Calculated Fermi velocity, maximum zone-centre phonon frequency without LO shift and mean nearest-neighbour distance of crystals that contain tin

This table collects 6 crystals that contain tin together with their Fermi velocity, maximum zone-centre phonon frequency without LO shift and mean nearest-neighbour distance. The values come from calculations with PBEsol, run in the unnamed code.

\begin{tabular}{lrrrr}
\hline
crystal & structure & mean Fermi velocity (×10⁵ m/s) & max. phonon at Γ, no LO shift (cm⁻¹) & mean nearest-neighbour distance (Å) \\
\hline
GaAuPdSn & P3m1 & 8.9 & 179 & 2.650 \\
AgPd2Sn & Heusler & 9.4 & 174 & 2.768 \\
AuPd2Sn & Heusler & 9.3 & 162 & 2.776 \\
CdSnSb2 & R3m & 4.7 & 181 & 2.782 \\
Al3Sn & C2/m & 11.2 & 308 & 2.859 \\
Al2Sn & antifluorite & 8.0 & 186 & 2.863 \\
\hline
\end{tabular}

Of all the crystals in the table, Al2Sn has the largest mean nearest-neighbour distance, 2.863 Å, and GaAuPdSn has the smallest, 2.650 Å. There is a tendency here: a higher maximum zone-centre phonon frequency without LO shift usually goes along with a larger mean nearest-neighbour distance. GaAuPdSn and AuPd2Sn go against this. With 179 cm⁻¹, GaAuPdSn has the higher maximum zone-centre phonon frequency without LO shift (for AuPd2Sn it is 162 cm⁻¹), but the mean nearest-neighbour distance of GaAuPdSn, 2.650 Å, is smaller than that of AuPd2Sn, 2.776 Å.